Volume per atom and density of crystals that contain gold

The table lists volume per atom and density for 15 crystals that contain gold, calculated with LDA in the unnamed plane-wave code. Unlike the other columns, the mean atomic mass comes from the formula and was not calculated.

```json
[
  {"crystal": "CuAu3", "structure": "Cu3Au type", "volume per atom (Å³)": 15.27, "density (g/cm³)": 17.79, "mean atomic mass (u)": 164},
  {"crystal": "NbAu2", "structure": "P6/mmm", "volume per atom (Å³)": 16.48, "density (g/cm³)": 16.35, "mean atomic mass (u)": 162},
  {"crystal": "CdAu", "structure": "CsCl type", "volume per atom (Å³)": 17.64, "density (g/cm³)": 14.56, "mean atomic mass (u)": 155},
  {"crystal": "LaAuSb2", "structure": "P4/nmm", "volume per atom (Å³)": 24.73, "density (g/cm³)": 9.73, "mean atomic mass (u)": 145},
  {"crystal": "YAu", "structure": "CsCl type", "volume per atom (Å³)": 21.70, "density (g/cm³)": 10.94, "mean atomic mass (u)": 143},
  {"crystal": "YAu", "structure": "Cmcm", "volume per atom (Å³)": 22.37, "density (g/cm³)": 10.61, "mean atomic mass (u)": 143},
  {"crystal": "RbAu", "structure": "CsCl type", "volume per atom (Å³)": 29.68, "density (g/cm³)": 7.90, "mean atomic mass (u)": 141},
  {"crystal": "AlAu2", "structure": "I4/mmm", "volume per atom (Å³)": 15.76, "density (g/cm³)": 14.79, "mean atomic mass (u)": 140},
  {"crystal": "AuPdSn2", "structure": "P-3m1", "volume per atom (Å³)": 20.38, "density (g/cm³)": 11.02, "mean atomic mass (u)": 135},
  {"crystal": "ZnAu", "structure": "CsCl type", "volume per atom (Å³)": 14.83, "density (g/cm³)": 14.69, "mean atomic mass (u)": 131},
  {"crystal": "CuAu", "structure": "P4/mmm", "volume per atom (Å³)": 13.78, "density (g/cm³)": 15.70, "mean atomic mass (u)": 130},
  {"crystal": "TiAu", "structure": "CsCl type", "volume per atom (Å³)": 16.25, "density (g/cm³)": 12.51, "mean atomic mass (u)": 122},
  {"crystal": "RbAuBr3", "structure": "cubic perovskite", "volume per atom (Å³)": 28.67, "density (g/cm³)": 6.05, "mean atomic mass (u)": 104},
  {"crystal": "Al2Au", "structure": "antifluorite", "volume per atom (Å³)": 17.61, "density (g/cm³)": 7.89, "mean atomic mass (u)": 84},
  {"crystal": "Na2Au", "structure": "I4/mcm", "volume per atom (Å³)": 23.10, "density (g/cm³)": 5.82, "mean atomic mass (u)": 81}
]
```

There is a tendency for the density to be lower in crystals whose volume per atom is larger. Compare NbAu2 with ZnAu. With 16.48 Å³, NbAu2 has a larger volume per atom than ZnAu (14.83 Å³), and still its density of 16.35 g/cm³ is higher than that of ZnAu, which is 14.69 g/cm³. NbAu2 is denser than ZnAu even though its volume per atom is larger. The reason is that its atoms are heavier on average, 162 u against 131 u. YAu (CsCl type) and Al2Au also go against the tendency. The volume per atom of YAu (CsCl type) is larger, at 21.70 Å³ compared with 17.61 Å³ for Al2Au, but its density is higher, with 10.94 g/cm³ against 7.89 g/cm³. Density is mean atomic mass over volume per atom, so the heavier atoms of YAu (CsCl type) (143 u against 84 u for Al2Au) make it denser than Al2Au despite its larger volume per atom.